Calculated surface energy and mean nearest-neighbour distance of films with (100) faces

Table contents: surface energy and mean nearest-neighbour distance of 10 films with (100) faces, from PBE calculations performed with VASP.

| crystal | crystal structure | film | surface energy (J/m²) | mean nearest-neighbour distance (Å) |
|---|---|---|---|---|
| Al3As2P(100) | I-4m2 | 6.0 Å | 0.813 | 2.42 |
| HfSnO4(100) | Cmmm | 10.3 Å | 0.972 | 2.04 |
| HfTiO4(100) | Pmma | 5.9 Å | 0.795 | 1.92 |
| NbWO4(100) | Cmmm | 3.5 Å | 1.252 | 1.96 |
| TiSi(100) | Pnma | 6.5 Å | 2.283 | 2.45 |
| Ru2Sb2TeS(100) | P2_1 | 11.9 Å | 0.926 | 2.48 |
| Ga3As2N(100) | I-4m2 | 7.6 Å | 0.435 | 2.21 |
| InBi(100) | P4/nmm | 5.0 Å | 0.271 | 3.24 |
| CoAuSi2(100) | Pmn2_1 | 3.5 Å | 1.127 | 2.24 |
| MgZr2TiBi2(100) | Immm | 6.3 Å | 0.944 | 2.93 |

Among the listed crystals, mean nearest-neighbour distance is largest for InBi(100) (3.24 Å) and smallest for HfTiO4(100) (1.92 Å). The data give no consistent trend linking mean nearest-neighbour distance to surface energy.